Results for crystals that contain boron: net spin moment per atom and volume per atom

The table below lists the net spin moment per atom and volume per atom of 13 crystals that contain boron. I calculated all values with PBE+U in VASP.

```
crystal             net moment per atom (μB)  volume per atom (Å³)
MgFeB3O7 (Cmme)                        0.000                   8.8
CrB2O4F (P3_2)                         0.125                   9.1
LiFeBO3 (Cc)                           0.667                  10.1
GdCr3B4O12 (R32)                       0.800                  10.2
Mn4BO7 (P6_3)                          1.417                  10.8
NiSnBO4 (Cmce)                         0.000                  11.5
GdRh4B4 (P4_2/nmc)                     0.795                  11.9
Mn3BPO7 (Cm)                           0.000                  12.4
GdCo4B (P6/mmm)                        0.541                  12.5
Ba2CoB2O6 (C2/m)                       0.000                  13.0
EuCrBC (Pmmn)                          1.763                  13.5
SrV2B2O7 (R32)                         0.000                  16.0
Eu5Ga2B8 (P4/mbm)                      2.430                  17.1
```

No clear tendency links the net spin moment per atom to the volume per atom among these crystals. I average the volume per atom separately: 11.3 Å³ for the 9 crystals that contain oxygen, and 13.8 Å³ for the rest. The volume per atom ranges from 8.8 Å³ for MgFeB3O7 up to 17.1 Å³ for Eu5Ga2B8.